Below you'll find electron affinity, ionisation energy and surface energy for 8 films that contain oxygen. These are calculated values (RPBE, run in SIESTA).

| crystal | crystal structure | film | electron affinity (eV) | ionisation energy (eV) | surface energy (J/m²) |
|---|---|---|---|---|---|
| SiO2(100) | rutile | 8.4 Å | 4.15 | 8.53 | 0.89 |
| SiGeO4(110) | I4_1md | 8.6 Å | 5.78 | 8.18 | 0.63 |
| GeO2(0001) | P3_221 | 5.8 Å | 6.16 | 7.99 | 1.36 |
| TiO2(100) | P4_2/mnm | 4.6 Å | 4.47 | 7.57 | 0.42 |
| ZrSiO4(110) | I4_1/amd | 7.0 Å | 3.54 | 7.49 | 1.03 |
| ZnP2O6(001) | C2/c | 9.5 Å | 4.43 | 7.06 | 0.88 |
| In2O3(10-11) | R-3c | 9.2 Å | 5.54 | 6.28 | 1.21 |
| Ta2O5(010) | Cmmm | 19.7 Å | 4.39 | 5.32 | 0.48 |

SiO2(100) has the highest ionisation energy in the table (8.53 eV), and Ta2O5(010) has the lowest ionisation energy (5.32 eV). There's no clear trend linking the ionisation energy to the electron affinity among these crystals. TiO2(100) and Ta2O5(010) have nearly the same electron affinity (4.47 eV and 4.39 eV), but clearly different values of ionisation energy: 7.57 eV and 5.32 eV. Averaged over the 3 crystals that contain silicon, the ionisation energy is 8.07 eV, compared with 6.84 eV for the others.